Table of band gap and electron affinity: sheets that contain tellurium

We calculated the band gap and electron affinity of 11 sheets that contain tellurium with LDA, using SIESTA. The results are collected in the table. Structural relaxation was done beforehand, with PBE+D3(BJ).

<table>
<tr><th>crystal</th><th>form</th><th>band gap (eV)</th><th>electron affinity (eV)</th></tr>
<tr><td>ScSbTe3</td><td>2 layers</td><td>0.3</td><td>5.160</td></tr>
<tr><td>CrGeTe3</td><td>single layer</td><td>0.2</td><td>4.821</td></tr>
<tr><td>CrSiTe3</td><td>2 layers</td><td>0.4</td><td>4.756</td></tr>
<tr><td>Bi3SbTe6</td><td>2 layers</td><td>0.5</td><td>4.683</td></tr>
<tr><td>Bi2Te3</td><td>2 layers</td><td>0.6</td><td>4.676</td></tr>
<tr><td>BiSbTe3</td><td>2 layers</td><td>0.5</td><td>4.612</td></tr>
<tr><td>Bi5SbTe9</td><td>2 layers</td><td>0.5</td><td>4.580</td></tr>
<tr><td>As2Te3</td><td>2 layers</td><td>0.6</td><td>4.357</td></tr>
<tr><td>MnBi2Te4</td><td>2 layers</td><td>0.5</td><td>4.250</td></tr>
<tr><td>Ga4Te2SeS</td><td>single layer</td><td>1.5</td><td>4.219</td></tr>
<tr><td>WMoTe2Se2</td><td>single layer</td><td>1.3</td><td>3.825</td></tr>
</table>

- There is a tendency for the electron affinity to be smaller when the band gap is larger.
- The tendency does not hold for Bi2Te3 and MnBi2Te4. With 0.6 eV against 0.5 eV, Bi2Te3 has the larger band gap, but with 4.676 eV against 4.250 eV, its electron affinity is larger.
- Averaged over the 4 crystals that contain antimony, the electron affinity is 4.759 eV. The remaining crystals give a mean of 4.415 eV.
- The electron affinity ranges from 3.825 eV for WMoTe2Se2 to 5.160 eV for ScSbTe3.